# Calculated surface energy and mean nearest-neighbour distance of films with (100) faces

Below are the surface energy and mean nearest-neighbour distance for 13 films with (100) faces. I obtained every value from MACE-MPA-0+D3(BJ) calculations run in MACE.

```
crystal          crystal structure    film  surface energy (J/m²)  mean nearest-neighbour distance (Å)
YCrO3(100)                    Pnma   8.3 Å                  1.822                                2.018
Al3PN2(100)                   Imm2   6.7 Å                  1.606                                1.918
Al4GaAs5(100)                  I-4  18.0 Å                  1.346                                2.459
HfTiO4(100)                   C2/m   5.1 Å                  1.148                                1.957
GeSnO4(100)                   Cmmm   6.5 Å                  1.135                                1.905
Ca4Bi2O(100)                I4/mmm   4.7 Å                  0.889                                2.643
Ga2O3(100)                    C2/m  12.1 Å                  0.726                                1.878
TiO2(100)                 I4_1/amd   3.8 Å                  0.720                                1.846
Ga2PN(100)                  Pmn2_1   3.5 Å                  0.682                                1.960
In5SbAs2P2(100)               Imm2   8.7 Å                  0.641                                2.594
Zn4CdSe5(100)                I-4m2   6.2 Å                  0.546                                2.448
In2SeS(100)                 Pmn2_1   8.1 Å                  0.348                                2.621
LiTaO3(100)                   Cmcm   6.6 Å                  0.333                                1.895
```

The mean nearest-neighbour distance ranges from 1.846 Å for TiO2(100) to 2.643 Å for Ca4Bi2O(100). I looked for a trend between mean nearest-neighbour distance and surface energy but found none that is clear in these data. The mean nearest-neighbour distance of GeSnO4(100), 1.905 Å, is close to that of LiTaO3(100), 1.895 Å. The surface energy is not, since I get 1.135 J/m² and 0.333 J/m².